Poisson's ratio, Debye temperature and longitudinal speed of sound of crystals that contain oxygen

The table below gives calculated values of the Poisson's ratio, Debye temperature and longitudinal speed of sound for 7 crystals that contain oxygen. All calculations used PBE as implemented in the unnamed code.

```
crystal           structure  Poisson's ratio  elastic Debye temperature (K)  longitudinal speed of sound (km/s)
LaGaB2O6                 R3             0.34                          408.6                               5.735
In2O3                  R-3c             0.33                          411.5                               5.738
ReO3              ReO3 type             0.28                          586.1                               7.561
AlBiO3     cubic perovskite             0.25                          542.9                               6.281
SiO2                 P3_221             0.04                          558.2                               5.906
ZnCdO2                 P3m1             0.38                          288.1                               4.800
Ca2NbBiO6              Amm2             0.37                          228.9                               4.180
```

With few exceptions, the Debye temperature is lower where the Poisson's ratio is higher. One departure from this trend involves ReO3 and AlBiO3: although the Poisson's ratio of ReO3 is higher (0.28 versus 0.25), its Debye temperature, 586.1 K, is higher than that of AlBiO3, 542.9 K. Of all entries, ZnCdO2 has the highest Poisson's ratio (0.38) and SiO2 the lowest (0.04).